### Density, mean nearest-neighbour distance and minimum optical phonon frequency computed for crystals of space group I-4m2 that contain selenium

We calculated the density, mean nearest-neighbour distance and minimum optical phonon frequency of 15 crystals of space group I-4m2 that contain selenium with SevenNet-0, using SevenNet 0.13.0, and the results are collected in the following table.

```
crystal,density (g/cm³),mean nearest-neighbour distance (Å),min. optical phonon at Γ (cm⁻¹)
Ga2CuPSe2,4.946,2.40,58.97
Al2CuPSe2,3.911,2.41,64.88
Zn3Se2S,4.759,2.43,70.76
In2CuPSe2,5.191,2.51,48.50
Mg3Se2S,2.836,2.54,72.94
Zn3Te2Se,5.331,2.60,49.99
Y2CuPSe2,4.080,2.62,31.85
Cd3Se2S,5.088,2.64,41.93
Cd5TeSe2S2,5.123,2.65,29.54
Hg3Se2S,7.415,2.66,12.72
Sc2TeSe2,4.272,2.67,41.31
Mg3Te2Se,3.552,2.71,50.76
ScGeSbSe4,5.136,2.76,-91.37
ScGeSbTe2Se2,5.391,2.83,-71.70
GeBiSbSe4,6.088,2.86,-103.91
```

Crystals with a higher minimum optical phonon frequency tend to have a lower density. Not all crystals follow this pattern. The minimum optical phonon frequency is higher for Zn3Te2Se (49.99 cm⁻¹) than for Y2CuPSe2 (31.85 cm⁻¹), whereas the density of Zn3Te2Se (5.331 g/cm³) is higher than that of Y2CuPSe2 (4.080 g/cm³).

A further exception is found for Zn3Se2S and Mg3Te2Se. Although Zn3Se2S has the higher minimum optical phonon frequency (70.76 cm⁻¹ against 50.76 cm⁻¹), its density is higher than that of Mg3Te2Se (4.759 g/cm³ against 3.552 g/cm³). The highest density in the table is that of Hg3Se2S, at 7.415 g/cm³, whereas Mg3Se2S, at 2.836 g/cm³, has the lowest. The density increases with each step down the group, as seen in the series Zn3Se2S 4.759 g/cm³, Cd3Se2S 5.088 g/cm³, Hg3Se2S 7.415 g/cm³. Imaginary phonon frequencies appear in the table with a negative sign. A structure with at least one such frequency is not stable in the form considered.